# Results for crystals with the rock-salt structure: lattice parameter a and formation energy

Each of the 9 crystals with the rock-salt structure below was calculated with MACE-MPA-0 in MACE, and the table gives the resulting lattice parameter a and formation energy.

```
crystal,a (Å),formation energy (eV/atom)
InN,4.694,0.253
NiSi,4.723,0.001
NiSb,5.287,0.008
AlSe,5.455,-0.434
InP,5.527,0.005
SnP,5.552,-0.014
InAs,5.720,-0.048
SnSe,6.046,-0.437
SnSb,6.169,0.000
```

No crystal here has a lattice parameter a above that of SnSb, which is 6.169 Å, and none has one below that of InN, which is 4.694 Å. Sorting by formation energy roughly sorts by lattice parameter a as well, but in the opposite direction. SnSb and AlSe go the other way. Although the formation energy of SnSb is higher (0.000 eV/atom versus -0.434 eV/atom), its lattice parameter a of 6.169 Å is larger than the 5.455 Å found for AlSe. The series InN 4.694 Å, InP 5.527 Å, InAs 5.720 Å differs in one element only, taken from successive rows of one group. The lattice parameter a rises throughout.